The following table holds results for 10 crystals of space group P-62m that contain germanium, namely their formation energy and lattice parameter a. These were computed with r2SCAN in VASP.

| crystal | formation energy (eV/atom) | a (Å) |
|---|---|---|
| Ni2Ge | −0.2763 | 6.495 |
| NiPdGe | −0.2941 | 6.796 |
| Ta6NiGe2 | −0.3155 | 7.031 |
| Zr3Ta3NiGe2 | −0.3496 | 7.324 |
| Pt2Ge | −0.3615 | 6.721 |
| V10Si3Ge3 | −0.4590 | 7.165 |
| La2Zn6Ge3 | −0.5154 | 7.675 |
| Pd2Ge | −0.5270 | 6.690 |
| TiReGe | −0.5327 | 6.903 |
| Ti3Pt3Si2Ge | −0.9564 | 6.432 |

The values in the table do not show any clear tendency linking the lattice parameter a with the formation energy. The two ends of the lattice parameter a column are La2Zn6Ge3, whose value of 7.675 Å is the largest, and Ti3Pt3Si2Ge, whose value of 6.432 Å is the smallest.